Summary of band gap and ionisation energy across films with (11-20) faces

Entries: 13 films with (11-20) faces. Columns: band gap and ionisation energy, as calculated with PBEsol in SIESTA 5.4.2. Before these runs, all structures were relaxed using PBE.

| crystal | crystal structure | film | band gap (eV) | ionisation energy (eV) |
|---|---|---|---|---|
| ZnSnN2(11-20) | R3m | 6.8 Å | 0.304 | 5.11 |
| WO3(11-20) | P6/mmm | 8.7 Å | 0.536 | 6.80 |
| In4P3N(11-20) | R3m | 6.1 Å | 0.568 | 4.96 |
| Rb2LiFeF6(11-20) | P-3m1 | 9.1 Å | 0.698 | 5.72 |
| AlIn2Sb2As(11-20) | P3m1 | 9.0 Å | 0.961 | 4.71 |
| Cs2PtI3Cl3(11-20) | R3m | 12.1 Å | 1.111 | 5.74 |
| SiGe3(11-20) | R3m | 6.0 Å, H-capped | 1.426 | 4.59 |
| CsKPtBr3Cl3(11-20) | R3m | 7.5 Å | 1.738 | 6.48 |
| GaInP2(11-20) | R3m | 4.1 Å | 1.921 | 5.51 |
| MgZnO2(11-20) | P3m1 | 4.9 Å | 2.140 | 5.29 |
| YAl3N4(11-20) | P3m1 | 8.2 Å | 2.234 | 4.45 |
| MgTiO3(11-20) | R-3 | 7.6 Å | 2.749 | 6.67 |
| KBrO3(11-20) | R3m | 15.1 Å | 4.009 | 6.38 |

In this set, the ionisation energy does not follow the band gap in any clear way. Averaged over the 4 crystals that contain oxygen, the ionisation energy is 6.29 eV, against 5.25 eV for the remaining ones. The ionisation energy is highest for WO3(11-20) and lowest for YAl3N4(11-20), at 6.80 eV and 4.45 eV.